# Calculated band gap, electron affinity and ionisation energy of sheets that contain lead

This table contains band gap, electron affinity and ionisation energy of 10 sheets that contain lead, computed at the LDA level with Quantum ESPRESSO 7.5.

| crystal | form | band gap (eV) | electron affinity (eV) | ionisation energy (eV) |
|---|---|---|---|---|
| TiPbBr6 | single layer | 1.4 | 5.366 | 6.80 |
| PbIF | single layer | 2.2 | 4.456 | 6.66 |
| PbBrF | single layer | 2.9 | 4.308 | 7.18 |
| Pb2TeSe | single layer | 0.7 | 3.859 | 4.51 |
| MgPb2O3 | single layer | 2.7 | 2.180 | 4.86 |
| PbO | single layer | 2.7 | 2.319 | 5.04 |
| PbTe | single layer | 1.1 | 3.537 | 4.61 |
| PbI2 | turned 180°, I over a deeper I | 2.2 | 4.043 | 6.26 |
| PbF4 | single layer | 2.9 | 7.908 | 10.84 |
| TaVPbS6 | single layer | 0.5 | 5.785 | 6.28 |

The highest ionisation energy in the table is found for PbF4 (10.84 eV), the lowest for Pb2TeSe (4.51 eV). Crystals with a larger electron affinity mostly have a higher ionisation energy as well. An exception is seen for TaVPbS6 and PbBrF: TaVPbS6 has the larger electron affinity of the two (5.785 eV against 4.308 eV), yet its ionisation energy is lower (6.28 eV against 7.18 eV). Among the listed crystals, 3 contain fluorine. Their mean ionisation energy is 8.23 eV, compared with 5.48 eV for the rest.